# Results for crystals of space group P3m1: minimum direct gaps

Here the calculated minimum direct gaps are shown for 6 crystals of space group P3m1. The values come from PBEsol0 calculations carried out in VASP. Before these calculations, the structures had been relaxed with a different method, PBE+D3(BJ). The mean atomic mass is taken from the formula of each crystal and does not come from the calculations.

```
crystal    minimum direct gap (eV)  mean atomic mass (u)
In4Te2SeS                    1.313                103.19
In4TeSe2S                    1.534                 97.11
Ga4TeSe2S                    1.757                 74.56
Sn4Se3S5                     2.060                 72.67
Mo2TeSe3                     2.288                 92.74
Al4Te2SeS                    2.726                 59.27
```

Of the crystals in the table, Al4Te2SeS has the largest minimum direct gap, at 2.726 eV, and In4Te2SeS has the smallest, at 1.313 eV. Across most of the table, the crystals with a higher mean atomic mass are the ones with a smaller minimum direct gap. This does not hold for Mo2TeSe3 and Ga4TeSe2S. Although Mo2TeSe3 has the higher mean atomic mass of the two (92.74 u against 74.56 u), its minimum direct gap is larger, at 2.288 eV against 1.757 eV. Calculations of this kind do not show whether all of these crystals can be made, and some of them exist only on paper.